# Table of shortest interatomic distances for crystals that contain gallium

We look at 11 crystals that contain gallium in this table. The shortest interatomic distances were calculated with PBEsol, using the unnamed plane-wave code. The mean atomic mass is listed for comparison. It is worked out from the formula alone.

```
crystal  structure  shortest distance (Å)  mean atomic mass (u)
Ga3Co     P4_2/mnm                  2.336                  67.0
Ga2S3           Cc                  2.205                  47.1
Ga2O3         R-3m                  1.876                  37.5
GaN       wurtzite                  1.946                  41.9
GaAs      P4_2/mnm                  2.436                  72.3
Ga2O3         Cmcm                  1.946                  37.5
Nb3Ga        Pm-3n                  2.560                  87.1
Ta2GaC    P6_3/mmc                  2.164                 110.9
GaIr     CsCl type                  2.615                 131.0
GaCo     CsCl type                  2.459                  64.3
GaS       P6_3/mmc                  2.315                  50.9
```

GaIr has the largest shortest interatomic distance in the table, at 2.615 Å. Ga2O3 (R-3m) has the smallest shortest interatomic distance, at 1.876 Å. Compare the mean atomic mass with the shortest interatomic distance. On the whole, a higher mean atomic mass comes with a larger shortest interatomic distance. Compare Ta2GaC with GaCo. The mean atomic mass is 110.9 u for Ta2GaC and 64.3 u for GaCo. By the tendency, you would expect the opposite of what we find: the shortest interatomic distance of Ta2GaC is smaller, 2.164 Å against 2.459 Å.